Surface energy, minimum direct gap, electron affinity and ionisation energy across films with (001) faces that contain oxygen

For 12 films with (001) faces that contain oxygen, the table gives surface energy, minimum direct gap, electron affinity and ionisation energy. Everything in it was computed with r2SCAN in VASP 6.6.1.

| crystal | crystal structure | film | surface energy (J/m²) | minimum direct gap (eV) | electron affinity (eV) | ionisation energy (eV) |
|---|---|---|---|---|---|---|
| BeO(001) | P4_2/mnm | 8.1 Å | 1.95 | 6.2 | 1.1 | 7.3 |
| CsReO4(001) | I4_1/amd | 7.3 Å | 0.14 | 4.7 | 3.0 | 7.6 |
| LaNbO4(001) | I4_1/a | 11.7 Å | 0.81 | 4.5 | 2.8 | 7.2 |
| BiPO4(001) | Cmcm | 10.8 Å | 0.41 | 4.4 | 3.1 | 7.5 |
| SiO2(001) | P4_12_12 | 7.1 Å | 2.22 | 4.3 | 4.1 | 8.4 |
| NbAlO4(001) | C2/m | 6.2 Å | 0.86 | 4.1 | 3.0 | 7.1 |
| NaReO4(001) | I4_1/a | 11.5 Å | 0.24 | 3.8 | 4.6 | 8.4 |
| YVO4(001) | I4_1/a | 5.6 Å | 0.81 | 3.5 | 4.1 | 7.6 |
| TiO2(001) | C2/m | 6.3 Å | 0.62 | 3.2 | 4.2 | 7.2 |
| NaSbO2(001) | C2/c | 8.7 Å | 0.46 | 2.4 | 2.6 | 4.8 |
| Al2Ga2GeO8(001) | C2/m | 22.9 Å | 1.61 | 2.2 | 4.8 | 7.0 |
| CdO(001) | P4_2/mnm | 5.4 Å | 1.10 | 0.7 | 4.9 | 5.6 |

The largest minimum direct gap here belongs to BeO(001), at 6.2 eV. The smallest minimum direct gap belongs to CdO(001), at 0.7 eV. Going up in electron affinity, the minimum direct gap mostly goes down: a larger electron affinity tends to come with a smaller minimum direct gap. SiO2(001) and NaSbO2(001) go against it. The electron affinity of SiO2(001) is larger than that of NaSbO2(001) (4.1 eV and 2.6 eV), but the minimum direct gap of SiO2(001) is larger: 4.3 eV compared with 2.4 eV.